## Calculated mean nearest-neighbour distance, density, density of states near the Fermi level and Fermi velocity for crystals of two elements

For this exercise we calculated the mean nearest-neighbour distance, density, density of states near the Fermi level and Fermi velocity of 16 crystals of two elements with SCAN+rVV10, using VASP, and collected the results in the table.

```
crystal     structure  mean nearest-neighbour distance (Å)  density (g/cm³)  DOS within 0.2 eV of the Fermi level (states/eV per atom)  mean Fermi velocity (×10⁵ m/s)
Pt2Rh          I4/mmm                                 2.70           19.099                                                      1.707                           4.075
AuPt2          I4/mmm                                 2.75           21.050                                                      1.140                           4.008
Pt3Ru          P4/mmm                                 2.68           19.875                                                      1.122                           4.187
TiMo             Cmmm                                 2.65            7.624                                                      1.107                           4.632
AgPt2          I4/mmm                                 2.72           17.954                                                      1.092                           3.591
TiAl           P4/mmm                                 2.81            3.892                                                      0.760                           4.166
MnPt3      Cu3Au type                                 2.73           18.511                                                      0.639                           4.869
Al2Co    antifluorite                                 2.41            4.328                                                      0.584                           6.028
FePt           P4/mmm                                 2.65           15.549                                                      0.578                           5.737
FeNi           P4/mmm                                 2.49            8.747                                                      0.574                           5.513
CuO          P4_2/mmc                                 1.93            6.192                                                      0.547                           2.998
HfBe2          P6/mmm                                 2.34            8.477                                                      0.511                           5.090
AgO          P4_2/mmc                                 2.12            7.216                                                      0.435                           3.595
CoGe2        fluorite                                 2.41            7.902                                                      0.416                           6.547
Al2Pt    antifluorite                                 2.54            8.231                                                      0.375                          10.348
CoSi2        fluorite                                 2.29            5.148                                                      0.321                           7.924
```

Crystals with a larger mean nearest-neighbour distance mostly have a higher density of states near the Fermi level as well, although this is a tendency rather than a strict rule. Compare TiAl with Pt2Rh. Although TiAl has the larger mean nearest-neighbour distance of the two (2.81 Å against 2.70 Å), its density of states near the Fermi level of 0.760 states/eV per atom is lower than the 1.707 states/eV per atom of Pt2Rh.